This table collects calculated band gaps for 13 crystals of space group I4_1/amd. The method throughout is LDA, and the program is ABINIT 10.8.3. All structures were first relaxed with PBEsol. Only then were the listed properties calculated, with a different method. The mean atomic mass needs no calculation of this kind, since it is fixed by the formula of each crystal.

<table>
<tr><th>crystal</th><th>mean atomic mass (u)</th><th>band gap (eV)</th></tr>
<tr><td>TiO2</td><td>26.62</td><td>2.068</td></tr>
<tr><td>CaCrO4</td><td>26.01</td><td>2.243</td></tr>
<tr><td>HfTiO4</td><td>48.39</td><td>3.557</td></tr>
<tr><td>HfSiO4</td><td>45.10</td><td>5.358</td></tr>
<tr><td>Li3BN2</td><td>9.94</td><td>3.232</td></tr>
<tr><td>HfO2</td><td>70.16</td><td>4.368</td></tr>
<tr><td>NaBiS2</td><td>74.02</td><td>0.725</td></tr>
<tr><td>HfGeO4</td><td>52.52</td><td>4.160</td></tr>
<tr><td>SnO2</td><td>50.24</td><td>1.418</td></tr>
<tr><td>SiO2</td><td>20.03</td><td>6.085</td></tr>
<tr><td>ZrO2</td><td>41.07</td><td>3.862</td></tr>
<tr><td>HfSnO4</td><td>60.20</td><td>2.433</td></tr>
<tr><td>ZrSiO4</td><td>30.55</td><td>4.665</td></tr>
</table>

The mean atomic mass does not follow the band gap in any clear way across the crystals listed. Of the crystals listed, SiO2 has the largest band gap, at 6.085 eV, and NaBiS2 has the smallest band gap, at 0.725 eV.